Table: maximum zone-centre phonon frequency without LO shift, Poisson's ratio and Debye temperature of crystals of space group I4/m

This entry records the maximum zone-centre phonon frequency without LO shift, Poisson's ratio and Debye temperature of 11 crystals of space group I4/m. The values came from PET-OMat-S calculations run in UPET.

```
crystal	max. phonon at Γ, no LO shift (cm⁻¹)	Poisson's ratio	elastic Debye temperature (K)
In2Te5	178.72	0.1400	157
Ba2CuMoSe6	200.11	0.3415	187
Ag4TeSe5	151.39	0.3495	199
AlPt4	221.83	0.4116	208
Hf5Se4	201.01	0.2752	254
Cu4Pd	218.23	0.3575	320
Zr4HfN5	479.61	0.2704	567
Li4GaH4	1092.32	0.1177	647
Sc4InN5	537.40	0.2148	726
Sc4GaN5	552.80	0.2290	762
Sc4AlN5	583.21	0.2062	876
```

- At the top of the range for maximum zone-centre phonon frequency without LO shift stood Li4GaH4 with 1092.32 cm⁻¹, and at the bottom stood Ag4TeSe5 with 151.39 cm⁻¹.
- A higher Debye temperature tended to go with a higher maximum zone-centre phonon frequency without LO shift in this table.
- Against this tendency, the maximum zone-centre phonon frequency without LO shift of Sc4GaN5 (552.80 cm⁻¹) was lower than that of Li4GaH4 (1092.32 cm⁻¹), even though Sc4GaN5 had the higher Debye temperature (762 K against 647 K).
- With one element replaced by the next one down its group, the maximum zone-centre phonon frequency without LO shift went down each time (Sc4AlN5 583.21 cm⁻¹, Sc4GaN5 552.80 cm⁻¹, Sc4InN5 537.40 cm⁻¹).